## Crystals that contain cobalt compared by net spin moment per atom, degree of spin polarisation near the Fermi level and density of states near the Fermi level

I ran AM05 calculations in VASP 6.6.1 for 10 crystals that contain cobalt, and the table collects the resulting net spin moment per atom, degree of spin polarisation near the Fermi level and density of states near the Fermi level. The geometries were relaxed beforehand, using r2SCAN. Unlike the other values, the mean atomic mass comes straight from the chemical formula.

```
crystal,structure,mean atomic mass (u),net moment per atom (μB),degree of spin polarisation (%),DOS within 0.2 eV of the Fermi level (states/eV per atom)
BaSrCo2O6,P-6m2,43.88,0.2,96,0.5
BaCo2As2,I4/mmm,81.01,0.2,19,0.7
SrCo2As2,I4/mmm,71.07,0.2,13,0.7
CoCu4,R-3m,62.62,0.3,47,0.6
TiCoF6,Fm-3m,27.60,0.4,100,0.8
BaSrCo2O6,P4/mmm,43.88,0.5,74,0.7
Co3Ni4Cu3,P3m1,60.22,0.7,58,1.0
MnCo5Ni2,I4/mmm,58.37,1.6,42,1.2
MnCo5Pt2,I4/mmm,92.47,1.6,47,1.3
MnCo5Pd2,I4/mmm,70.31,1.6,64,1.1
```

Crystals with a larger net spin moment per atom mostly turn out to have a higher density of states near the Fermi level as well. CoCu4 and BaCo2As2 break the pattern. With 0.3 μB, CoCu4 has the larger net spin moment per atom (against 0.2 μB for BaCo2As2), while its density of states near the Fermi level of 0.6 states/eV per atom is lower than the 0.7 states/eV per atom of BaCo2As2. Splitting the table in two, I get a mean net spin moment per atom of 1.6 μB for the 3 crystals that contain manganese and of 0.4 μB for the rest.